# Computed values for crystals that contain aluminium: band gap and effective hole mass

Calculations with RPBE in GPAW give the band gap and effective hole mass of the 6 crystals that contain aluminium listed in the table below. The geometry of each crystal comes from an earlier relaxation with r2SCAN, which is a different method from the one used here. Unlike the other columns, the mean atomic mass is not calculated but follows from the formula alone.

| crystal | structure | band gap (eV) | mean atomic mass (u) | hole mass (mₑ) |
|---|---|---|---|---|
| Al2AsP | Cm | 1.527 | 40 | 0.299 |
| Al3InAs2P2 | P1 | 1.580 | 51 | 0.287 |
| Al5In3As4P4 | P1 | 1.549 | 56 | 0.257 |
| AlIn5P6 | Cm | 1.075 | 66 | 0.203 |
| Al3Sb2As | Cm | 0.868 | 67 | 0.202 |
| AlIn3As2P2 | P1 | 0.806 | 73 | 0.165 |

The largest effective hole mass in the table belongs to Al2AsP (0.299 mₑ), the smallest to AlIn3As2P2 (0.165 mₑ). Sorted by effective hole mass, the crystals stand in exactly the reverse order to that obtained by sorting them by mean atomic mass, without a single exception.

Calculations of this kind do not show whether all of these crystals can be made, and some of them exist only on paper.